The table lists the calculated energy above the bulk, density of states near the Fermi level, maximum atomic spin moment and mean nearest-neighbour distance of 8 sheets that contain phosphorus, obtained with rev-vdW-DF2 in VASP 6.6.1.

| crystal | form | energy above the bulk (J/m²) | DOS within 0.2 eV of the Fermi level (states/eV per atom) | max. spin moment of an atom (μB) | mean nearest-neighbour distance (Å) |
|---|---|---|---|---|---|
| MnPSe3 | single layer | 0.3 | 0.408 | 4.040 | 2.32 |
| Mn2P2Te3S3 | 2 layers | 0.3 | 0.362 | 3.942 | 2.32 |
| MnCrP2S6 | single layer | 0.3 | 0.224 | 3.940 | 2.15 |
| Mn2As3P2Cl3 | single layer | 0.5 | 0.281 | 3.771 | 2.40 |
| MnInPCl | single layer | 0.4 | 0.604 | 2.742 | 2.54 |
| CrPI | 4 layers | 0.4 | 0.616 | 2.363 | 2.50 |
| Fe2PBr | 4 layers | 0.5 | 0.698 | 2.268 | 2.35 |
| Fe2PCl | 2 layers | 0.4 | 0.676 | 2.147 | 2.32 |

MnPSe3 has the largest maximum atomic spin moment in the table (4.040 μB), and Fe2PCl has the smallest maximum atomic spin moment (2.147 μB). In general, the density of states near the Fermi level is lower for crystals whose maximum atomic spin moment is larger. Against this tendency, MnPSe3 has a larger maximum atomic spin moment than MnCrP2S6 (4.040 μB and 3.940 μB) and still a higher density of states near the Fermi level (0.408 states/eV per atom and 0.224 states/eV per atom). Crystals that contain manganese (5 in the table) average 3.687 μB in maximum atomic spin moment, the others 2.259 μB.